For 7 films that contain silicon, we calculated the density of states near the Fermi level, surface energy and mean nearest-neighbour distance with revPBE as implemented in SIESTA.

```
crystal         crystal structure    film  DOS within 0.2 eV of the Fermi level (states/eV per atom)  surface energy (J/m²)  mean nearest-neighbour distance (Å)
TiSi(010)                    Cmmm   6.2 Å                                                      0.748                    1.1                               2.6482
Y2AlSi2Sn(010)               C2/m   6.2 Å                                                      0.529                    0.9                               2.7745
TiVSi4(010)                  Amm2   6.9 Å                                                      0.537                    1.7                               2.4703
Pt2Si(101)                 I4/mmm   9.9 Å                                                      0.350                    1.3                               2.4344
HfNi2Si2(100)              I4/mmm   5.6 Å                                                      0.769                    2.2                               2.3645
CaSi2(10-11)                 R-3m  19.4 Å                                                      0.355                    0.9                               2.6350
ZrCo2Si2(100)              I4/mmm   5.6 Å                                                      1.075                    2.5                               2.3562
```

Across the table, the density of states near the Fermi level spans from 0.350 states/eV per atom for Pt2Si(101) up to 1.075 states/eV per atom for ZrCo2Si2(100). In most cases, the crystals with the higher density of states near the Fermi level also have the higher surface energy. Y2AlSi2Sn(010) and Pt2Si(101) run against this tendency. Y2AlSi2Sn(010) has the higher density of states near the Fermi level of the two (0.529 states/eV per atom against 0.350 states/eV per atom), yet its surface energy is lower (0.9 J/m² against 1.3 J/m²).